## Crystals of three elements compared by mean nearest-neighbour distance and elastic constant C44

For 10 crystals of three elements, the table gives mean nearest-neighbour distance and elastic constant C44. The values come from PBE calculations that I run in CP2K. The mean atomic mass is not a calculated result. It follows from the formula alone.

<table>
<tr><th>crystal</th><th>structure</th><th>mean nearest-neighbour distance (Å)</th><th>C44 (GPa)</th><th>mean atomic mass (u)</th></tr>
<tr><td>PdPtSe2</td><td>P-3m1</td><td>2.656</td><td>5.63</td><td>115</td></tr>
<tr><td>Al4P2S3</td><td>P-6m2</td><td>2.408</td><td>7.50</td><td>30</td></tr>
<tr><td>In2SbP</td><td>P3m1</td><td>2.669</td><td>18.53</td><td>96</td></tr>
<tr><td>Li6HgCl8</td><td>Fm-3m</td><td>2.635</td><td>19.54</td><td>35</td></tr>
<tr><td>In2BAs3</td><td>P3m1</td><td>2.394</td><td>26.78</td><td>78</td></tr>
<tr><td>CdSnAs2</td><td>I-42d</td><td>2.681</td><td>28.25</td><td>95</td></tr>
<tr><td>CdGeAs2</td><td>I-42d</td><td>2.541</td><td>35.64</td><td>84</td></tr>
<tr><td>Al2SbP</td><td>P-4m2</td><td>2.499</td><td>46.33</td><td>52</td></tr>
<tr><td>AlGa3P4</td><td>P-43m</td><td>2.384</td><td>59.01</td><td>45</td></tr>
<tr><td>Ge3Se2S</td><td>P-3m1</td><td>2.781</td><td>61.63</td><td>68</td></tr>
</table>

The elastic constant C44 is highest for Ge3Se2S, at 61.63 GPa, and lowest for PdPtSe2, at 5.63 GPa. In this table, the mean atomic mass does not follow the elastic constant C44 in any clear way.